## Calculated elastic constant C11, formation energy and bulk modulus for crystals of space group I-42d

We calculated the elastic constant C11, formation energy and bulk modulus of 11 crystals of space group I-42d with PET-OMAD-S, using UPET 0.3.1. The results are shown in the table below.

| crystal | C11 (GPa) | formation energy (eV/atom) | bulk modulus (GPa) |
|---|---|---|---|
| MgGeN2 | 238.16 | −0.6863 | 151.1 |
| CuInS2 | 87.97 | −0.5096 | 72.5 |
| ZnBeS2 | 127.37 | −0.9638 | 83.7 |
| ZnGeSb2 | 70.71 | 0.0235 | 49.4 |
| LiTlSe2 | 37.17 | −0.5869 | 30.0 |
| MgSiAs2 | 89.62 | −0.2841 | 59.8 |
| LiAlS2 | 66.05 | −1.2845 | 45.9 |
| CuSbN2 | 154.16 | 0.4897 | 134.6 |
| CuSiP2 | 112.86 | −0.1462 | 100.5 |
| CuGeP2 | 103.73 | −0.0541 | 90.8 |
| CdSiAs2 | 96.31 | −0.0973 | 65.2 |

The bulk modulus and the elastic constant C11 tend to go together here. In most cases, a crystal whose bulk modulus is higher also has an elastic constant C11 that is higher, although there can be exceptions. We can see an exception when we compare CuInS2 with MgSiAs2. CuInS2 has the higher bulk modulus (72.5 GPa against 59.8 GPa), and yet its elastic constant C11 of 87.97 GPa is lower than the 89.62 GPa of MgSiAs2. The elastic constant C11 spans a range from 37.17 GPa for LiTlSe2 up to 238.16 GPa for MgGeN2. These are the lowest and highest values in the table.